The entries in the table are the gap between filled and empty levels and maximum atomic spin moment of 15 point defects in crystals that contain oxygen, computed with SCAN+rVV10 in VASP. The atomic positions and cell shapes had already been relaxed with r2SCAN before the present calculations.

| crystal | crystal structure | defect | gap between filled and empty levels (eV) | max. spin moment of an atom (μB) |
|---|---|---|---|---|
| BaO | NiAs type | Rb-doped, cell of 36 atoms | 0.00 | 0.1 |
| CaSnO3 | R-3 | 12.5% Ga | 0.00 | 0.1 |
| SnPb3O6 | R-3 | 16.7% In | 0.00 | 0.1 |
| Ba2LaTaO6 | R-3 | Zr-doped, cell of 40 atoms | 0.00 | 0.1 |
| Ba2LaNbO6 | I4/m | Ba-on-La antisite, cell of 40 atoms | 0.00 | 0.1 |
| CaTaAlO5 | C2/c | Hg-doped, cell of 32 atoms | 0.44 | 0.3 |
| ZrO2 | P2_1/c | 25% Lu | 0.00 | 0.3 |
| PbO2 | Pbcn | In-doped, cell of 24 atoms | 0.00 | 0.4 |
| TiZnO3 | R3c | Cu-doped, cell of 40 atoms | 1.14 | 0.7 |
| GeO2 | rutile | Nb-doped, cell of 24 atoms | 0.07 | 0.7 |
| LaAlO3 | R-3c | Cu-doped, cell of 70 atoms | 1.61 | 1.0 |
| LaNbO4 | I4_1/a | Re-doped, cell of 48 atoms | 1.37 | 1.4 |
| ZnO | zinc blende | Co-doped, cell of 32 atoms | 0.14 | 2.6 |
| CrIn2TeO8 | Cmmm | Br-doped, cell of 24 atoms | 0.03 | 2.7 |
| Ga2O3 | C2/m | Fe-doped, cell of 40 atoms | 1.98 | 4.2 |

On the whole, the maximum atomic spin moment is larger where the gap between filled and empty levels is larger. Cu-doped TiZnO3 and Br-doped CrIn2TeO8 show that the rule can fail. The gap between filled and empty levels is larger for Cu-doped TiZnO3 (1.14 eV) than for Br-doped CrIn2TeO8 (0.03 eV), whereas the maximum atomic spin moment is smaller for Cu-doped TiZnO3 (0.7 μB) than for Br-doped CrIn2TeO8 (2.7 μB).